**Calculated volume per atom and product of resistivity and mean free path for crystals that contain zinc**

This file holds volume per atom and product of resistivity and mean free path for 12 crystals that contain zinc. The values come from PBEsol calculations run in VASP. The column for mean atomic mass is taken from the formula. No calculation was needed for it.

| crystal | volume per atom (Å³) | mean atomic mass (u) | resistivity × mean free path (×10⁻¹⁶ Ω m²) |
|---|---|---|---|
| LaZn5 (P6/mmm) | 17.42 | 77.63 | 16.9 |
| ZnNiSb (half-Heusler) | 16.73 | 81.94 | 9.8 |
| Mn3ZnC (Pm-3m) | 10.90 | 48.44 | 10.0 |
| Zn3Pt (P-6m2) | 14.28 | 97.81 | 9.5 |
| LiZnGe (P6_3mc) | 15.83 | 48.32 | 11.1 |
| NaZnSb (P4/nmm) | 23.84 | 70.04 | 87.6 |
| Zn3Cd (Imm2) | 16.13 | 77.14 | 9.8 |
| ZnCd (Fd-3m) | 18.18 | 88.89 | 6.3 |
| ZnTl (Amm2) | 22.52 | 134.88 | 9.1 |
| ZnBe (R-3m) | 10.91 | 37.20 | 15.6 |
| ZnCu2P2 (I4/mmm) | 14.25 | 50.88 | 10.9 |
| Zn3In2 (R-3m) | 20.00 | 85.16 | 9.9 |

The table shows a trend. Where the mean atomic mass is higher, the product of resistivity and mean free path is mostly smaller. LaZn5 is an exception. Its mean atomic mass is higher than that of Mn3ZnC (77.63 u against 48.44 u). Yet its product of resistivity and mean free path is larger: 16.9 ×10⁻¹⁶ Ω m² against 10.0 ×10⁻¹⁶ Ω m².

NaZnSb and LiZnGe also break the trend. Mean atomic mass: 70.04 u for NaZnSb, 48.32 u for LiZnGe. Product of resistivity and mean free path: 87.6 ×10⁻¹⁶ Ω m² for NaZnSb, 11.1 ×10⁻¹⁶ Ω m² for LiZnGe. So NaZnSb has the higher mean atomic mass but the larger product of resistivity and mean free path. NaZnSb has the largest product of resistivity and mean free path in the table, 87.6 ×10⁻¹⁶ Ω m². ZnCd has the smallest product of resistivity and mean free path, 6.3 ×10⁻¹⁶ Ω m².